Using UPET 0.3.1 at the PET-MAD-S 1.6 level, we computed the outward shift of the neighbours, maximum shift of a host atom and defect formation energy of 11 point defects in crystals that contain iridium. The table collects these results.

| crystal | crystal structure | defect | mean outward shift of neighbours (Å) | max. shift of a host atom (Å) | defect formation energy (eV) |
|---|---|---|---|---|---|
| IrWO5 | Amm2 | Ir-on-W antisite, cell of 28 atoms | 0.038 | 0.49 | 5.723 |
| PtIrSiGe | Pmc2_1 | Pt vacancy, cell of 31 atoms | −0.051 | 0.25 | 1.998 |
| Pt3IrSi4 | Pm | Si-on-Pt antisite (site 3 of 3), cell of 32 atoms | −0.012 | 0.23 | 2.946 |
| PdPt2IrSi4 | Pm | Pd vacancy, +2% biaxial strain in the (001) plane, cell of 31 atoms | −0.047 | 0.23 | 2.274 |
| SrIrP | P2_13 | Ir vacancy, cell of 23 atoms | 0.129 | 0.20 | 1.823 |
| LiAgIr2O6 | R3 | Ag-on-Li antisite, cell of 40 atoms | 0.180 | 0.18 | 3.664 |
| Zr2Ir | I4/mcm | Zr-on-Ir antisite, cell of 24 atoms | 0.087 | 0.12 | 1.103 |
| AlIr3 | Cu3Au type | Al-on-Ir antisite, cell of 32 atoms | 0.007 | 0.10 | 0.037 |
| Be2AlGaIr4 | R-3m | Be-on-Ga antisite, cell of 32 atoms | −0.055 | 0.06 | 0.058 |
| Ir | fcc | Ir vacancy, cell of 26 atoms | −0.034 | 0.03 | 2.051 |
| Ta2NbIr | Heusler | Ir-on-Nb antisite, cell of 32 atoms | −0.008 | 0.02 | −0.449 |

In most cases, the crystal with the higher defect formation energy also has the larger maximum shift of a host atom. Compare the Ag-on-Li antisite in LiAgIr2O6 with the Pt vacancy in PtIrSiGe. Although the Ag-on-Li antisite in LiAgIr2O6 has the higher defect formation energy of the two (3.664 eV against 1.998 eV), its maximum shift of a host atom of 0.18 Å is smaller than the 0.25 Å of the Pt vacancy in PtIrSiGe. The maximum shift of a host atom ranges from 0.02 Å for the Ir-on-Nb antisite in Ta2NbIr to 0.49 Å for the Ir-on-W antisite in IrWO5. These are neutral defects. The energies assume that atoms are exchanged with the pure elements.